# Silicon vacancies: outward shift of the neighbours and defect formation energy

The table holds calculated outward shift of the neighbours and defect formation energy. It covers 10 silicon vacancies. The method is PBEsol, and the program is VASP.

```
crystal   crystal structure                                                                              defect  mean outward shift of neighbours (Å)  defect formation energy (eV)
TiNiSi2              P4/mmm                                          Si vacancy (site 2 of 2), cell of 31 atoms                                 -0.12                          -0.3
SrSi2                  Pnma                                          Si vacancy (site 2 of 3), cell of 23 atoms                                  0.17                           1.2
Si5C                   P3m1                                          Si vacancy (site 2 of 5), cell of 23 atoms                                 -0.42                           1.7
Ti3TaSi4               Pmmm                                          Si vacancy (site 1 of 2), cell of 31 atoms                                 -0.03                           2.3
Si                      R-3  Si vacancy (site 2 of 2), −1% biaxial strain in the (0001) plane, cell of 31 atoms                                  0.00                           2.3
ZrTiSi4                P2/c                          Si vacancy (next to 5 Si, 1 Ti and 4 Zr), cell of 35 atoms                                  0.00                           2.6
Si5Ge                  P3m1                                          Si vacancy (site 4 of 5), cell of 23 atoms                                 -0.22                           3.1
NbWMoSi6               Fmm2                     Si vacancy (next to 3 Mo, 1 Nb, 5 Si and 1 W), cell of 26 atoms                                  0.00                           3.3
Ta3Ni2Si              Fd-3m                                                        Si vacancy, cell of 23 atoms                                 -0.04                           4.1
SnSiO4              P-42_1m                                                        Si vacancy, cell of 23 atoms                                  0.13                          13.9
```

Sorting by outward shift of the neighbours gives no clear order in defect formation energy. Each defect energy assumes exchange of atoms with the pure elements. No charged defects are considered.